### Computed minimum optical phonon frequency, longitudinal speed of sound, shear modulus and elastic constant C11 for crystals of four elements

We calculated the minimum optical phonon frequency, longitudinal speed of sound, shear modulus and elastic constant C11 of 9 crystals of four elements with MACE-MPA-0 in MACE 0.3.16 and list the results below.

| crystal | structure | min. optical phonon at Γ (cm⁻¹) | longitudinal speed of sound (km/s) | shear modulus (GPa) | C11 (GPa) |
|---|---|---|---|---|---|
| Zn2AlAgTe4 | I-42m | 38.26 | 3.49 | 17.00 | 54.72 |
| KLi2PS4 | I-42m | 77.30 | 4.97 | 15.43 | 55.41 |
| Cd2SiSnO6 | Fm-3m | -275.45 | 5.65 | 26.71 | 285.24 |
| NaLi2CuO2 | I4mm | 148.75 | 5.69 | 28.51 | 100.42 |
| BaSrRu2O6 | Fm-3m | -128.97 | 6.07 | 60.96 | 230.14 |
| NaLaHf2O6 | P4/mmm | -71.84 | 6.15 | 79.46 | 318.36 |
| MgZr2ZnO6 | R3 | 75.57 | 6.71 | 66.70 | 253.36 |
| ScAlGa2O6 | R-3 | 121.07 | 7.65 | 90.87 | 347.33 |
| ZrTaNb4N6 | P3m1 | 65.38 | 8.10 | 162.37 | 628.50 |

Crystals with a higher elastic constant C11 tend to have a higher shear modulus as well. Compared with BaSrRu2O6, Cd2SiSnO6 has a higher elastic constant C11 (285.24 GPa against 230.14 GPa) but a lower shear modulus (26.71 GPa against 60.96 GPa), contrary to the trend. The lowest elastic constant C11, 54.72 GPa, belongs to Zn2AlAgTe4, and the highest, 628.50 GPa, to ZrTaNb4N6. In the table of phonon frequencies, a negative value marks an imaginary frequency, which shows that the structure is not stable in this form.